Tin-doped crystals: calculated substitution energy, distance to the site's neighbours and change in volume per atom

For 10 tin-doped crystals I computed substitution energy, distance to the site's neighbours and change in volume per atom at the r2SCAN+D3(BJ)-ATM level in the unnamed plane-wave code. The table gives the values.

| crystal | crystal structure | defect | substitution energy (eV) | mean distance to neighbours (Å) | change in volume (%) |
|---|---|---|---|---|---|
| PdBi2 | I4/mmm | Sn-doped, −1.2% biaxial strain in the (001) plane, cell of 27 atoms | −0.16 | 3.36 | −0.4 |
| Sc4In3N7 | C2/m | Sn-doped, cell of 28 atoms | 1.11 | 2.23 | −0.3 |
| Ga6In2Sb3As5 | P3m1 | Sn-doped, cell of 48 atoms | 0.51 | 2.68 | −0.3 |
| ZnGeSb2 | I-42d | Sn-doped, cell of 32 atoms | 0.53 | 2.62 | −0.1 |
| Si4GeC3 | Amm2 | Sn-doped, cell of 32 atoms | 2.28 | 2.43 | 1.0 |
| Ga2CuAsSe2 | I-4m2 | Sn-doped, cell of 54 atoms | 1.73 | 2.51 | 1.1 |
| RuP3 | P-1 | Sn-doped, cell of 48 atoms | 2.72 | 2.44 | 1.7 |
| GaInN2 | Cm | Sn-doped, cell of 36 atoms | 1.86 | 2.10 | 2.3 |
| ZnS | P6_3mc | Sn-doped, cell of 32 atoms | 4.86 | 2.56 | 2.5 |
| Zn2PN3 | Cmc2_1 | Sn-doped, cell of 36 atoms | 5.01 | 2.01 | 4.0 |

On the whole, a higher substitution energy goes with a smaller distance to the site's neighbours in this table. This does not hold for Sn-doped ZnS and Sn-doped Sc4In3N7. Although Sn-doped ZnS has the higher substitution energy (4.86 eV against 1.11 eV), its distance to the site's neighbours of 2.56 Å is larger than that of Sn-doped Sc4In3N7, 2.23 Å. The largest value of distance to the site's neighbours in this set, 3.36 Å, is that of Sn-doped PdBi2. The smallest, 2.01 Å, is that of Sn-doped Zn2PN3.

The defects are neutral, and their energies are for atoms exchanged with the pure elements.